For 9 films with (100) faces, the ionisation energy, minimum direct gap and electron affinity were calculated with PBEsol in CP2K, and the results are collected below. The geometries were taken from an earlier relaxation with r2SCAN, a method different from the one used here.

\begin{tabular}{lrrrrr}
\hline
crystal & crystal structure & film & ionisation energy (eV) & minimum direct gap (eV) & electron affinity (eV) \\
\hline
HfO2(100) & rutile & 12.0 Å & 7.701 & 4.1 & 3.631 \\
SrZrO3(100) & Pnma & 8.7 Å & 5.817 & 3.6 & 2.254 \\
Li2MgZrO4(100) & I-4m2 & 6.3 Å & 5.261 & 2.9 & 2.332 \\
Sr2ZrTiO6(100) & I4/m & 8.4 Å & 6.170 & 2.9 & 3.271 \\
Hf2N2O(100) & C2/m & 4.4 Å & 4.921 & 2.2 & 3.264 \\
Sr2MgWO6(100) & I4/m & 8.2 Å & 5.497 & 1.9 & 3.618 \\
Ga2AsN(100) & Pmn2\_1 & 7.1 Å & 5.150 & 1.4 & 3.907 \\
GaInAs2(100) & Pmn2\_1 & 8.3 Å & 5.147 & 1.2 & 3.925 \\
Ga5As3P2(100) & Imm2 & 7.9 Å & 4.996 & 1.1 & 3.944 \\
\hline
\end{tabular}

The largest minimum direct gap belongs to HfO2(100) (4.1 eV) and the smallest to Ga5As3P2(100) (1.1 eV). The ionisation energy and the minimum direct gap largely go together: a higher ionisation energy usually comes with a larger minimum direct gap. One exception is Ga2AsN(100), which has a higher ionisation energy than Hf2N2O(100) (5.150 eV against 4.921 eV) but a smaller minimum direct gap (1.4 eV against 2.2 eV). A mean minimum direct gap of 2.9 eV belongs to the 6 crystals that contain oxygen, and one of 1.2 eV to all the others.